## Data set: ionisation energy, minimum direct gap and electron affinity of films that contain germanium

This data set contains 8 films that contain germanium. For each, GPAW with PBEsol provides the calculated ionisation energy, minimum direct gap and electron affinity.

```
crystal          crystal structure                     film  ionisation energy (eV)  minimum direct gap (eV)  electron affinity (eV)
SiGe2Sn(10-10)              P6_3mc         14.3 Å, H-capped                    4.28                    0.289                    3.99
GeTe(11-20)                      –  10 Å, Ge at the surface                    4.78                    0.573                    4.25
Si2Ge(010)                    Imma         17.5 Å, H-capped                    4.40                    0.652                    3.76
Na3AlGeSe(010)                Ima2                   20.6 Å                    2.63                    0.654                    2.18
Ge2SnS3(11-20)                P3m1                    5.8 Å                    4.50                    0.709                    4.03
Sc2GeTe4(100)                I-4m2                   11.7 Å                    4.84                    0.754                    4.31
Ge2SnSe3(11-20)               P3m1                    4.0 Å                    4.84                    1.263                    3.87
TiGeO4(100)                   Imm2                    7.4 Å                    7.93                    3.586                    4.36
```

TiGeO4(100) has the largest minimum direct gap in the table, at 3.586 eV, and SiGe2Sn(10-10) has the smallest, at 0.289 eV. In most cases, a crystal whose ionisation energy is higher also has a larger minimum direct gap. Compare GeTe(11-20) with Na3AlGeSe(010): GeTe(11-20) has a higher ionisation energy (4.78 eV against 2.63 eV), and still its minimum direct gap is smaller (0.573 eV against 0.654 eV).